Using SIESTA, the band gap and elastic constant C12 of 8 crystals of three elements were calculated with AM05. The results are tabulated below.

| crystal | structure | band gap (eV) | C12 (GPa) |
|---|---|---|---|
| MgCd2Te3 | P6_3mc | 1.19 | 29.31 |
| HfSF2 | P4/mmm | 1.45 | 11.35 |
| TiSF2 | P4/mmm | 0.15 | 13.99 |
| NaMgSb | P4/nmm | 1.04 | 6.22 |
| TaMoC2 | P4/mmm | 0.00 | 307.87 |
| YGaN2 | P-4m2 | 0.39 | 65.65 |
| ZrSF2 | P4/mmm | 1.12 | 8.53 |
| LiGa2Pt | Heusler | 0.00 | 102.57 |

TaMoC2 shows the highest elastic constant C12 of the table and NaMgSb the lowest. In general, the band gap is smaller where the elastic constant C12 is higher. Not all crystals follow this pattern. For MgCd2Te3, the elastic constant C12 is 29.31 GPa and thus higher than the 6.22 GPa of NaMgSb, while the band gap of MgCd2Te3 (1.19 eV) is larger than that of NaMgSb (1.04 eV). The mean elastic constant C12 is 11.29 GPa for the 3 crystals that contain sulfur and 102.32 GPa for all others. Band gaps are usually underestimated by AM05 relative to measurement.